Calculations with r2SCAN, performed in VASP, provide the substitution energy and maximum gap near the Fermi level of the 10 nitrogen-doped crystals that contain selenium tabulated below.

```
crystal	crystal structure	defect	substitution energy (eV)	max. gap near the Fermi level (eV)
MgSn2Se2S	P-3m1	N-doped, cell of 24 atoms	2.424	0.31
In5AgSe4S4	P-42m	N-doped, cell of 28 atoms	3.049	0.41
HfTiSe4	Pc	N-doped, cell of 24 atoms	1.060	0.43
ScZrAgSe4	Imma	N-doped, cell of 56 atoms	1.474	0.58
Sn2SeS3	Imm2	N-doped, cell of 24 atoms	2.695	0.91
ZrSe2	P2_1/c	N-doped, cell of 24 atoms	1.495	0.97
In4SeS3	Pm	N-doped, cell of 32 atoms	3.178	1.53
CaSeO4	I4_1/a	N-doped, cell of 24 atoms	4.555	1.83
MgCdSeS	Pmm2	N-doped, cell of 32 atoms	3.952	1.99
Mg2Zn2Se3S	P3m1	N-doped, cell of 32 atoms	3.565	2.47
```

The substitution energy ranges from 1.060 eV for N-doped HfTiSe4 to 4.555 eV for N-doped CaSeO4. Crystals with a higher substitution energy tend to have a larger maximum gap near the Fermi level as well, although the relation is not strict.

A counterexample is provided by N-doped In5AgSe4S4 and N-doped ZrSe2. The former has the higher substitution energy, 3.049 eV as opposed to 1.495 eV, but the smaller maximum gap near the Fermi level, 0.41 eV as opposed to 0.97 eV. Separating out the 6 crystals that contain sulfur gives a mean substitution energy of 3.144 eV for this subset and 2.146 eV for the others.

The defect energies are given for neutral defects, with atoms exchanged with the pure elements.